Longitudinal speed of sound and transverse speed of sound for crystals that contain strontium

For 6 crystals that contain strontium we ran PET-OMat-S calculations in UPET. The table shows the resulting longitudinal speed of sound and transverse speed of sound. The mean atomic mass column is not computed by the method. It is fixed by the formula of each crystal.

```
crystal	longitudinal speed of sound (km/s)	mean atomic mass (u)	transverse speed of sound (km/s)
SrEuSiGe3 (Imm2)	3.74	80.9	2.0
Ba3Sr3V2N6 (P-6)	3.43	61.5	2.0
Ba2SrSi6 (P-3m1)	5.04	59.0	3.0
SrSi2 (I4_1/amd)	5.44	47.9	3.2
Sr2GaSbO6 (Fm-3m)	6.58	46.3	3.8
Sr4AlGa3Si4H4 (P3m1)	5.30	43.9	3.3
```

On the whole, a higher transverse speed of sound goes with a higher longitudinal speed of sound in this table. Expect some exceptions. Compare Sr4AlGa3Si4H4 with SrSi2: Sr4AlGa3Si4H4 has a higher transverse speed of sound (3.3 km/s versus 3.2 km/s), and still its longitudinal speed of sound of 5.30 km/s is lower than the 5.44 km/s of SrSi2. Among these crystals, Sr2GaSbO6 has the highest longitudinal speed of sound (6.58 km/s) and Ba3Sr3V2N6 the lowest (3.43 km/s).

These results say nothing about whether each crystal can be made. A few of them exist only on paper.